Crystals with the half-Heusler structure: band gap, formation energy and lattice parameter a

We calculated the band gap, formation energy and lattice parameter a of 6 crystals with the half-Heusler structure with WC, using ABINIT 10.8.3, and list them in the table. The column with the mean atomic mass comes from the formula of each crystal, not from the calculations.

| crystal | band gap (eV) | mean atomic mass (u) | formation energy (eV/atom) | a (Å) |
|---|---|---|---|---|
| ZrIrAs | 0.363 | 119 | −0.93 | 6.1004 |
| HfIrAs | 0.000 | 149 | −0.88 | 6.0790 |
| NbFeSb | 0.537 | 90 | −0.41 | 5.8967 |
| TaFeSb | 0.862 | 120 | −0.35 | 5.8941 |
| TiIrAs | 0.773 | 105 | −0.83 | 5.8870 |
| VFeSb | 0.327 | 76 | −0.27 | 5.7303 |

The highest formation energy belongs to VFeSb (−0.27 eV/atom) and the lowest to ZrIrAs (−0.93 eV/atom). The lattice parameter a and the formation energy largely run against each other: a larger lattice parameter a usually comes with a lower formation energy.

One exception is NbFeSb, which has a larger lattice parameter a than TiIrAs (5.8967 Å against 5.8870 Å) but a higher formation energy (−0.41 eV/atom against −0.83 eV/atom). Although the lattice parameter a of NbFeSb (5.8967 Å) is close to that of TiIrAs (5.8870 Å), their formation energies differ clearly: −0.41 eV/atom against −0.83 eV/atom.